**Computed longitudinal speed of sound and mean nearest-neighbour distance of selected crystals of space group F-43m**

The table lists the longitudinal speed of sound and mean nearest-neighbour distance of 10 crystals of space group F-43m, as calculated at the PET-OMat-S level with UPET 0.3.1.

| crystal | longitudinal speed of sound (km/s) | mean nearest-neighbour distance (Å) |
|---|---|---|
| SiGeO4 | 8.739 | 1.6342 |
| Cr4AlS8 | 6.126 | 2.2323 |
| Cr4GeS8 | 6.052 | 2.2415 |
| TiCo4W | 5.902 | 2.4695 |
| MnCoRhGe | 5.390 | 2.5673 |
| Li2CuGe | 4.998 | 2.5788 |
| Li2AlPd | 4.931 | 2.6404 |
| HfInFeCo | 4.928 | 2.6974 |
| VAl4HgSe8 | 4.369 | 2.5611 |
| ReTeS | 3.827 | 2.5090 |

Where the mean nearest-neighbour distance is larger, the longitudinal speed of sound is mostly lower. Li2CuGe goes against this: its mean nearest-neighbour distance is larger than that of ReTeS (2.5788 Å against 2.5090 Å), yet its longitudinal speed of sound is higher (4.998 km/s against 3.827 km/s). The mean nearest-neighbour distance of TiCo4W, 2.4695 Å, is close to that of ReTeS, 2.5090 Å. The longitudinal speed of sound, however, is 5.902 km/s for TiCo4W and 3.827 km/s for ReTeS.